### Crystals that contain selenium: calculated minimum direct gaps

For 10 crystals that contain selenium, we calculated the minimum direct gaps with GLLB-SC, using GPAW 26.7.0. The results are collected in the table below. All structures used here were relaxed beforehand with PBE. The column for the mean atomic mass is derived from the formula rather than from the calculations.

```
crystal               minimum direct gap (eV)  mean atomic mass (u)
ZnHgSeS (R3m)                           0.796                  94.3
ZnCdSe2 (R3m)                           1.397                  83.9
Pb6Te5Se (C2/m)                         1.467                 163.3
ZnCd2Se2S (Cm)                          1.717                  80.0
MgZn2SeS2 (I-4m2)                       3.371                  49.7
ZnBeSe2 (P3m1)                          3.396                  58.1
Mg2Zn2SeS3 (Amm2)                       3.785                  44.3
CdSeO4 (Cmcm)                           4.126                  42.6
Na2Se (antifluorite)                    4.755                  41.7
Mg3Se2S (Imm2)                          5.094                  43.8
```

Among these crystals, Mg3Se2S has the largest minimum direct gap, 5.094 eV, and ZnHgSeS the smallest, 0.796 eV. In general, the minimum direct gap is smaller where the mean atomic mass is higher, with some exceptions. Pb6Te5Se runs against this trend. Its mean atomic mass is higher than that of ZnHgSeS (163.3 u against 94.3 u), yet its minimum direct gap is larger (1.467 eV against 0.796 eV). The 3 crystals that contain magnesium have a mean minimum direct gap of 4.083 eV, the others one of 2.522 eV.